The table below lists the density of states near the Fermi level and work function of 12 films with (11-20) faces. I calculated all values with vdW-DF-cx in SIESTA 5.4.2. For the structures themselves I relied on a prior relaxation with PBEsol.

```
crystal,crystal structure,film,DOS within 0.2 eV of the Fermi level (states/eV per atom),work function (eV)
CoNiRu(11-20),P3m1,5.1 Å,1.72,4.21
NiPt(11-20),WC type,6.7 Å,1.70,4.88
TiNb4AlC2(11-20),P-6m2,6.1 Å,0.89,3.15
Ti2SeS(11-20),P-6m2,8.2 Å,0.84,3.56
HfWN2(11-20),P-6m2,5.8 Å,0.67,3.83
Ba2AuPtAs2(11-20),P-6m2,8.8 Å,0.58,3.17
ZrHfN2(11-20),P-6m2,6.3 Å,0.56,3.26
ZrTiN2(11-20),P-6m2,9.1 Å,0.53,3.07
TiNiSi4(11-20),R-3m,7.3 Å,0.47,4.47
AlCu(11-20),WC type,4.1 Å,0.43,4.14
HfTiCN(11-20),R3m,9.4 Å,0.39,3.07
AlAuTe2(11-20),R3m,6.7 Å,0.29,4.68
```

Of the crystals in the table, 3 contain nickel. Their mean work function is 4.52 eV, while the others average 3.55 eV. If I sort the crystals by density of states near the Fermi level, the work functions show no clear pattern along the list.